**Computed elastic constant C44, elastic constant C33 and formation energy of selected crystals of space group P3m1**

Each row of the table is one of 7 crystals of space group P3m1. The columns give the elastic constant C44, elastic constant C33 and formation energy. All entries were obtained with rVV10 in the unnamed code.

| crystal | C44 (GPa) | C33 (GPa) | formation energy (eV/atom) |
|---|---|---|---|
| HfZnGe2O5 | 2.9 | 29.50 | -1.857 |
| Zr2TeSe2S | 5.2 | 32.87 | -1.148 |
| HfSnSeS3 | 7.9 | 38.16 | -0.990 |
| Zr2Te3Se | 5.5 | 39.46 | -0.837 |
| PtSnSe2S2 | 12.3 | 33.72 | -0.385 |
| Bi5SbTe3Se3 | 25.8 | 43.75 | -0.264 |
| GeSnSe2S2 | 8.4 | 31.36 | -0.255 |

The formation energy ranges from -1.857 eV/atom for HfZnGe2O5 to -0.255 eV/atom for GeSnSe2S2. The formation energy and the elastic constant C44 tend to rise together. This holds for most, though not necessarily all, entries. Zr2Te3Se and HfSnSeS3 go against this tendency. Zr2Te3Se has the higher formation energy, -0.837 eV/atom against -0.990 eV/atom. Yet its elastic constant C44 is lower, 5.5 GPa against 7.9 GPa.